Here are 10 crystals that contain selenium. For each one the table gives the band gap and volume per atom. These are calculated values, from PBEsol runs in VASP 6.6.1.

| crystal | band gap (eV) | volume per atom (Å³) |
|---|---|---|
| Li2FeSe3 (C2/m) | 0.0 | 17.3 |
| Cu3TeSe (Pmm2) | 0.0 | 17.4 |
| Zn2PbSe2S (P-3m1) | 0.0 | 20.4 |
| Al3InSe4 (Pm-3m) | 0.0 | 21.1 |
| Hg2SeS (Pmmn) | 0.0 | 21.7 |
| ZnWSe4 (P-42_1m) | 0.0 | 22.0 |
| Mg3Te2Se (C2/m) | 0.4 | 23.9 |
| RbLuSe2 (R-3m) | 1.8 | 28.5 |
| Hg2PbTe2Se (Cm) | 0.4 | 32.5 |
| Pb4Te2SeS (R3m) | 0.7 | 32.6 |

The volume per atom ranges from 17.3 Å³ for Li2FeSe3 to 32.6 Å³ for Pb4Te2SeS. Crystals with a larger volume per atom tend to have a larger band gap as well. The rule is not strict. Compare Hg2PbTe2Se and RbLuSe2. Hg2PbTe2Se has the larger volume per atom, 32.5 Å³ against 28.5 Å³. But its band gap, 0.4 eV, is smaller than the 1.8 eV of RbLuSe2. The mean volume per atom is 28.5 Å³ for the 3 crystals that contain lead, and 21.7 Å³ for the rest.

Bear in mind that some of these crystals exist only on paper. Calculations of this kind cannot show which ones can be made.